Computed lattice parameter a and c-axis Drude plasma energy for crystals of space group P6/mmm that contain gold

Below are the lattice parameter a and c-axis Drude plasma energy of 8 crystals of space group P6/mmm that contain gold. All values come from calculations with PBEsol in the unnamed code.

| crystal | a (Å) | c-axis Drude plasma energy (eV) |
|---|---|---|
| KAu2 | 4.60 | 2.1 |
| CsAu2 | 4.63 | 1.3 |
| SrGa2Au3 | 5.88 | 7.3 |
| Ni3AuSn2 | 5.20 | 6.2 |
| In2Ni3Au | 5.11 | 6.1 |
| BaAu5 | 5.72 | 6.9 |
| BaAu2 | 4.78 | 3.3 |
| NaAu2 | 4.82 | 8.7 |

Taken over the whole table, a larger lattice parameter a is mostly found together with a higher c-axis Drude plasma energy. The tendency does not hold for NaAu2 and Ni3AuSn2. Of the two, NaAu2 has the higher c-axis Drude plasma energy (8.7 eV against 6.2 eV), while its lattice parameter a is smaller: 4.82 Å against 5.20 Å. The largest lattice parameter a in the table belongs to SrGa2Au3 (5.88 Å), the smallest to KAu2 (4.60 Å).